For this report I calculated the band gaps of 16 crystals of 5 elements, using r2SCAN in GPAW, and the results are gathered in the table below. All structures had first been relaxed with r2SCAN+D3(BJ), and these relaxed structures were then used for the calculations. It should be said that the mean atomic mass is taken from the formula and is not an output of the calculations.

| crystal | structure | band gap (eV) | mean atomic mass (u) |
|---|---|---|---|
| ZrHfTaNbSe8 | P2/m | 0.000 | 97.9 |
| Ge2Sn2TeSe4S3 | P3m1 | 0.000 | 76.9 |
| TiMoTeSe2S | Pm | 0.000 | 76.9 |
| TaNbW2Se4S4 | Pm | 0.000 | 90.5 |
| NbW2MoTe3S5 | Pm | 0.000 | 91.6 |
| HfTiTeSe2S | P3m1 | 0.000 | 90.7 |
| GaIn3Te2SeS | P3m1 | 0.494 | 97.6 |
| W3MoTe2Se2S4 | Pm | 0.787 | 99.1 |
| Al2Ga6Te3Se3S2 | Pm | 1.240 | 72.3 |
| Al5Ga3Te3Se3S2 | Pm | 1.311 | 64.2 |
| Al7GaTe3Se3S2 | Pm | 1.355 | 58.9 |
| CuPbH12N2O6 | P-1 | 1.507 | 18.5 |
| CuSiH12N2O6 | P-1 | 1.560 | 10.4 |
| CuGeH12N2O6 | P-1 | 1.630 | 12.4 |
| CuSnH12N2O6 | P-1 | 1.703 | 14.5 |
| Ag2C2SN2O | Pm | 2.254 | 39.5 |

The series CuSiH12N2O6 1.560 eV, CuGeH12N2O6 1.630 eV, CuSnH12N2O6 1.703 eV, CuPbH12N2O6 1.507 eV replaces one element by the next one down the same group, and the band gap shows no steady trend. Broadly speaking, the band gap falls as the mean atomic mass rises, though there are some exceptions. One exception concerns W3MoTe2Se2S4 and Ge2Sn2TeSe4S3. The mean atomic mass is higher for W3MoTe2Se2S4 (99.1 u) than for Ge2Sn2TeSe4S3 (76.9 u), while the band gap of W3MoTe2Se2S4, at 0.787 eV, is larger than that of Ge2Sn2TeSe4S3, at 0.000 eV. If the table is split into the 5 crystals that contain nitrogen and the remainder, the mean band gap is 1.731 eV for the first group and 0.472 eV for the second. This type of calculation does not establish that every crystal listed can be made. Some of them exist only on paper.